VASP 6.6.1 calculations with LAK gave the effective hole mass and effective electron mass of the 9 crystals that contain aluminium in the table. The calculations use structures relaxed previously with PBE. The mean atomic mass follows directly from each formula and is not an output of the calculations.

| crystal | hole mass (mₑ) | electron mass (mₑ) | mean atomic mass (u) |
|---|---|---|---|
| Al4Sb3As (P-43m) | 0.212 | 0.2 | 68.52 |
| Al5Sb3As2 (I-4m2) | 0.241 | 0.4 | 65.00 |
| Al3Ga2AsP4 (R3m) | 0.301 | 0.4 | 41.92 |
| HfAl2SnO6 (P4/mmm) | 0.414 | 0.6 | 44.72 |
| GaAlN2 (P3m1) | 0.774 | 0.3 | 31.18 |
| AlInB2N4 (R3m) | 0.850 | 0.4 | 27.43 |
| AlGaO3 (R3c) | 1.570 | 0.3 | 28.94 |
| TiTaAlO6 (P4_2nm) | 1.944 | 1.5 | 39.09 |
| AlInO3 (R3c) | 2.829 | 0.3 | 37.96 |

Crystals with a higher mean atomic mass tend to have a smaller effective hole mass. Not every pair fits. Although the mean atomic mass of AlInO3 is higher than that of AlInB2N4 (37.96 u, 27.43 u), its effective hole mass, 2.829 mₑ, is larger than the 0.850 mₑ of AlInB2N4. The same deviation occurs for TiTaAlO6 and GaAlN2. With 39.09 u against 31.18 u, TiTaAlO6 has the higher mean atomic mass, yet its effective hole mass of 1.944 mₑ is larger than the 0.774 mₑ of GaAlN2. If the table is split, the 4 crystals that contain oxygen come to a mean effective hole mass of 1.689 mₑ, the rest to 0.476 mₑ. Of all entries, AlInO3 reaches the largest effective hole mass, 2.829 mₑ, while Al4Sb3As has the smallest effective hole mass, 0.212 mₑ.